Below are 8 crystals of space group R-3 that contain tellurium. Their band gap and formation energy were calculated using PBEsol as implemented in the unnamed code.

```
crystal,band gap (eV),formation energy (eV/atom)
TeSeO6,1.1,-0.5794
Sc6TeO12,3.5,-3.1477
Mg3TeO6,3.1,-2.1883
Sr3TeO6,3.3,-2.3994
YCu3Te3,0.5,-0.4950
Cr2Te3,0.0,-0.1343
Pd2Te3,0.0,-0.3492
Mg6TeSeO12,2.7,-2.0899
```

In most cases a crystal with a higher formation energy has a smaller band gap. The mean band gap is 2.7 eV for the 5 crystals that contain oxygen and 0.2 eV for the others.

With PBEsol, band gaps are typically smaller than those measured.